Crystals of two elements and their calculated effective hole mass and minimum optical phonon frequency

The effective hole mass and minimum optical phonon frequency of 12 crystals of two elements were calculated with LDA, using CP2K, and are collected in the table.

```
crystal          hole mass (mₑ)  min. optical phonon at Γ (cm⁻¹)
MoS2 (P6_3/mmc)           0.663                               37
SiGe5 (Imm2)              0.093                               82
GaS (P6_3/mmc)            0.359                               21
AlN (P6_3/mmc)            1.787                              −30
Si2Ge (P3m1)              0.183                               76
SiSn (wurtzite)           0.135                               51
InI (Cmcm)                0.172                               23
TiO2 (P4_2/mnm)           2.704                               95
Sb2Se3 (Pnma)             0.363                               15
SnO2 (rutile)             1.445                               95
SiGe (P2_1/m)             0.159                               85
InBr (Cmcm)               0.215                               25
```

Within the present data, the effective hole mass gives no clear indication of the minimum optical phonon frequency. In the table, negative phonon frequencies denote imaginary frequencies. Where one occurs, the structure is not stable in the given form.